The table below lists the density of states near the Fermi level and defect formation energy of 10 barium vacancies, all of which were calculated with PBEsol in VASP.

```
crystal,crystal structure,defect,DOS within 0.4 eV of the Fermi level (states/eV per atom),defect formation energy (eV)
Ba2TiNbO6,P4/mmm,"Ba vacancy, cell of 29 atoms",0.1,3.9
Ba2TiTaO6,P4/mmm,"Ba vacancy, cell of 29 atoms",0.1,3.4
Ba2NbFeO6,P4/mmm,"Ba vacancy, cell of 29 atoms",0.2,6.4
BaAl4,I4/mmm,"Ba vacancy, cell of 24 atoms",0.3,3.3
Ba2SiGe,Amm2,"Ba vacancy (next to 8 Ba, 4 Ge and 3 Si), cell of 27 atoms",0.4,2.1
BaSi,Cmcm,"Ba vacancy, cell of 27 atoms",0.4,1.2
KBaNa4,P-6m2,"Ba vacancy, cell of 35 atoms",0.7,0.6
Ba3Au2,R-3,"Ba vacancy (4-fold site), cell of 29 atoms",0.8,1.3
Ba2Mg,I4/mcm,"Ba vacancy, cell of 23 atoms",1.4,0.9
Ba3Sr,P6_3/mmc,"Ba vacancy, cell of 23 atoms",1.7,1.2
```

There is a tendency in the table for a higher defect formation energy to go together with a lower density of states near the Fermi level, even if not every crystal fits it. Not all crystals fit this pattern, as the case of the Ba vacancy in Ba3Sr and the Ba vacancy in KBaNa4 shows: the defect formation energy of the Ba vacancy in Ba3Sr is higher (1.2 eV against 0.6 eV), while its density of states near the Fermi level is higher (1.7 states/eV per atom against 0.7 states/eV per atom). A mean density of states near the Fermi level of 0.1 states/eV per atom is found for the 3 crystals that contain oxygen, against 0.8 states/eV per atom for all the others.

Here the defects are neutral, with energies calculated for the exchange of atoms with the pure elements.